The table lists volume per atom and density for 11 crystals of space group P4mm, calculated with PBE in VASP. The mean atomic mass is not a result of the calculations, but follows directly from the chemical formula.

| crystal | volume per atom (Å³) | mean atomic mass (u) | density (g/cm³) |
|---|---|---|---|
| Zn3Bi2 | 24.3 | 123 | 8.4 |
| TiSn2Te3 | 36.3 | 111 | 5.1 |
| KZnI3 | 43.1 | 97 | 3.7 |
| B2SbI3 | 30.1 | 87 | 4.8 |
| ZnCu | 13.1 | 64 | 8.2 |
| ScSbS3 | 24.9 | 53 | 3.5 |
| SnO2 | 20.2 | 50 | 4.1 |
| Na3ScTe | 29.1 | 48 | 2.8 |
| SrAl3 | 22.4 | 42 | 3.1 |
| KSiH | 17.8 | 23 | 2.1 |
| CdH6 | 7.1 | 17 | 3.9 |

In density, the table spans from KSiH, at 2.1 g/cm³, up to Zn3Bi2, at 8.4 g/cm³. Crystals with a higher mean atomic mass tend to have a higher density as well, though not in every case. A departure from this pattern is seen for Na3ScTe and CdH6. Their mean atomic masses are 48 u and 17 u, so Na3ScTe has the higher mean atomic mass, but the densities are 2.8 g/cm³ and 3.9 g/cm³, so the density of Na3ScTe is lower. Each atom in Na3ScTe occupies more volume than in CdH6, 29.1 Å³ against 7.1 Å³. Since density is the mean atomic mass divided by this volume, the larger volume makes Na3ScTe the less dense of the two despite its heavier atoms. Among the 3 crystals that contain zinc, the density averages 6.8 g/cm³. For the remaining crystals, the average is 3.7 g/cm³.